## Crystals that contain yttrium: Fermi velocity, maximum zone-centre phonon frequency without LO shift, density and volume per atom

Using CP2K with optB88-vdW, we calculated the Fermi velocity, maximum zone-centre phonon frequency without LO shift, density and volume per atom of 9 crystals that contain yttrium. The results are tabulated here.

| crystal | structure | mean Fermi velocity (×10⁵ m/s) | max. phonon at Γ, no LO shift (cm⁻¹) | density (g/cm³) | volume per atom (Å³) |
|---|---|---|---|---|---|
| YZn | CsCl type | 2.881 | 136.81 | 5.6 | 22.7 |
| YAg | CsCl type | 5.358 | 118.07 | 6.8 | 24.0 |
| YIn | CsCl type | 4.246 | 122.73 | 6.4 | 26.6 |
| YRh | CsCl type | 4.742 | 138.96 | 7.9 | 20.1 |
| YCd3 | Fm-3m | 7.996 | 145.86 | 7.5 | 23.4 |
| YHg | CsCl type | 3.147 | 95.05 | 9.3 | 25.7 |
| YC2 | I4/mmm | 9.460 | 1653.82 | 4.5 | 13.8 |
| YAu | CsCl type | 6.121 | 100.88 | 10.3 | 23.1 |
| YH2 | fluorite | 6.370 | 1130.97 | 4.4 | 11.5 |

- Crystals with a higher maximum zone-centre phonon frequency without LO shift tend to have a smaller volume per atom.
- Compared with YAu, YIn has a higher maximum zone-centre phonon frequency without LO shift (122.73 cm⁻¹ versus 100.88 cm⁻¹) and yet a larger volume per atom (26.6 Å³ versus 23.1 Å³).
- We find the smallest volume per atom for YH2, 11.5 Å³, and the largest for YIn, 26.6 Å³.